What follows are the calculated mean nearest-neighbour distance and surface energy of 15 films with (001) faces. The method was PET-OMat-S, and the program was UPET 0.3.1.

\begin{tabular}{lrrrr}
\hline
crystal & crystal structure & film & mean nearest-neighbour distance (Å) & surface energy (J/m²) \\
\hline
Ni3Sn2Sb2(001) & C2/m & 15.4 Å & 2.58 & 0.68 \\
LaNiBN(001) & P4/nmm & 14.7 Å & 1.90 & 0.74 \\
ZnPt(001) & P2\_13 & 9.7 Å & 2.56 & 1.14 \\
AlNi(001) & Pmmn & 15.3 Å & 2.44 & 1.20 \\
WGe2(001) & I4/mmm & 16.4 Å & 2.69 & 1.30 \\
TiAu4(001) & I4/m & 7.9 Å & 2.78 & 1.35 \\
TiAl4(001) & Immm & 7.0 Å & 2.81 & 1.43 \\
NiRuGe2(001) & P2\_1/m & 12.6 Å & 2.40 & 1.44 \\
Ru2SiGe(001) & P2\_1 & 9.7 Å & 2.41 & 2.02 \\
SiN2(001) & Pa-3 & 8.9 Å & 1.61 & 2.06 \\
HfSi(001) & Pnma & 10.3 Å & 2.57 & 2.21 \\
TaNi2(001) & I4/mmm & 7.8 Å & 2.56 & 2.40 \\
Ta(001) & bcc & 4.9 Å & 2.75 & 2.42 \\
Co6Ru(001) & C2/m & 16.4 Å & 2.45 & 2.73 \\
TiB(001) & Pnma & 6.8 Å & 2.00 & 2.93 \\
\hline
\end{tabular}

At the top of the surface energy scale sits TiB(001), with 2.93 J/m². At the bottom sits Ni3Sn2Sb2(001), with 0.68 J/m². Knowing the mean nearest-neighbour distance of a crystal here says little about its surface energy. Crystals that contain nickel number 5 here. They have a mean surface energy of 1.29 J/m², while the others have one of 1.96 J/m².